Computed mean nearest-neighbour distance and minimum direct gap of crystals that contain barium

For 12 crystals that contain barium, the table gives the mean nearest-neighbour distance and minimum direct gap. The values come from calculations with PBEsol, carried out in Quantum ESPRESSO.

| crystal | mean nearest-neighbour distance (Å) | minimum direct gap (eV) |
|---|---|---|
| Ba2Sr2P2O (I4/mmm) | 2.78 | 0.5 |
| BaZn2P2 (P-3m1) | 2.59 | 0.8 |
| Ba2S3 (I4_1md) | 2.67 | 1.5 |
| Ba2ScNbO6 (Amm2) | 2.13 | 1.5 |
| BaTi2PbO6 (P4/mmm) | 2.13 | 1.9 |
| Ba2CuIO2 (R-3m) | 2.35 | 2.1 |
| Ba2SrTi3O9 (Pm) | 2.06 | 2.4 |
| Ba3Nb2PbO9 (P6_3/mmc) | 2.15 | 2.8 |
| BaSeO4 (F-43m) | 1.90 | 3.5 |
| BaZnF4 (R-3m) | 2.22 | 4.4 |
| Ba3Nb2O8 (R-3m) | 2.03 | 4.7 |
| BaWO4 (I4_1/a) | 1.95 | 4.7 |

Of all crystals in the table, Ba2Sr2P2O has the largest mean nearest-neighbour distance, at 2.78 Å. The smallest mean nearest-neighbour distance belongs to BaSeO4, at 1.90 Å. Crystals with a larger minimum direct gap tend to have a smaller mean nearest-neighbour distance. One exception is BaZnF4. Its minimum direct gap of 4.4 eV exceeds the 2.4 eV of Ba2SrTi3O9, but its mean nearest-neighbour distance (2.22 Å) is larger than that of Ba2SrTi3O9 (2.06 Å).